We used SIESTA 5.4.2 with revPBE to calculate the formation energy, transverse speed of sound and bulk modulus of 9 crystals that contain silicon, and the table summarizes what came out.

```
crystal                    formation energy (eV/atom)  transverse speed of sound (km/s)  bulk modulus (GPa)
SnSiO4 (F-43m)                                 -1.623                               2.5                94.7
SiGe3 (P-4m2)                                   0.025                               3.5                62.6
SiPbO3 (cubic perovskite)                      -1.605                               3.6               180.9
ZnSiN2 (P3m1)                                  -0.464                               4.3               154.7
SnSiO3 (cubic perovskite)                      -1.550                               4.4               201.6
GeSiO3 (cubic perovskite)                      -1.526                               4.8               196.5
CaSiO3 (cubic perovskite)                      -2.656                               6.0               191.5
SiC (P6_3mc)                                   -0.228                               7.7               210.7
SiC (zinc blende)                              -0.235                               7.8               211.7
```

There is a general tendency for the bulk modulus to be higher where the transverse speed of sound is higher. CaSiO3 and SnSiO3 go against this tendency: with a transverse speed of sound of 6.0 km/s, CaSiO3 exceeds SnSiO3 (4.4 km/s) in this respect, yet its bulk modulus, 191.5 GPa, is lower than that of SnSiO3, 201.6 GPa. SiC (zinc blende) stands out with the highest transverse speed of sound, 7.8 km/s, whereas the lowest value, 2.5 km/s, is found for SnSiO4.